Below are 12 crystals with the antifluorite structure with their lattice parameter a and minimum optical phonon frequency, as calculated in GPAW 26.7.0 with PBEsol.

```
crystal  a (Å)  min. optical phonon at Γ (cm⁻¹)
V2Ni      5.52                              230
Cd2Pb     6.95                               78
Na2Se     6.77                              159
Al2Mo     6.03                              267
Pt2P      5.70                              125
Mg2C      5.42                              375
In2Sn     7.08                               92
Hg2Sn     6.89                               61
K2Te      8.07                              107
Ru2P      5.50                              210
Be2C      4.33                              648
Li2Te     6.47                              262
```

On the whole, the minimum optical phonon frequency and the lattice parameter a move in opposite directions: a higher minimum optical phonon frequency tends to come with a smaller lattice parameter a. Al2Mo and Ru2P do not follow this. The minimum optical phonon frequency of Al2Mo is higher (267 cm⁻¹ versus 210 cm⁻¹), but its lattice parameter a of 6.03 Å is larger than the 5.50 Å of Ru2P.